# Crystals of space group P4mm and their computed maximum atomic spin moment and degree of spin polarisation near the Fermi level

The maximum atomic spin moment and degree of spin polarisation near the Fermi level shown in the table for 12 crystals of space group P4mm are not measured but computed, using PBE as implemented in SIESTA. It should be kept in mind that the geometries come from a prior relaxation with PBEsol.

```
crystal      max. spin moment of an atom (μB)  degree of spin polarisation (%)
Fe3CoNiPd                                2.82                             68.4
CoNiPdPt                                 1.92                             64.8
Co3Ag3Sb2                                1.66                             59.4
Fe2Co3Pd3                                3.06                             56.5
MnBiO3                                   3.58                             55.3
Sc2CoNiO6                                0.62                             44.1
Mn3In2Ru3C2                              2.85                             26.6
Fe3Ag3Sb2                                2.66                             26.1
CoNiSb2O6                                0.84                             13.5
Mn2Ni3Pt3                                3.63                             12.0
TiAlNiAg                                 0.53                             10.0
FeNi3Ir3Ge                               2.72                              3.9
```

No clear trend emerges when the maximum atomic spin moment is set against the degree of spin polarisation near the Fermi level for the crystals listed here. Of all the crystals in the table, Fe3CoNiPd has the highest degree of spin polarisation near the Fermi level, at 68.4 %, whereas FeNi3Ir3Ge has the lowest degree of spin polarisation near the Fermi level, at 3.9 %.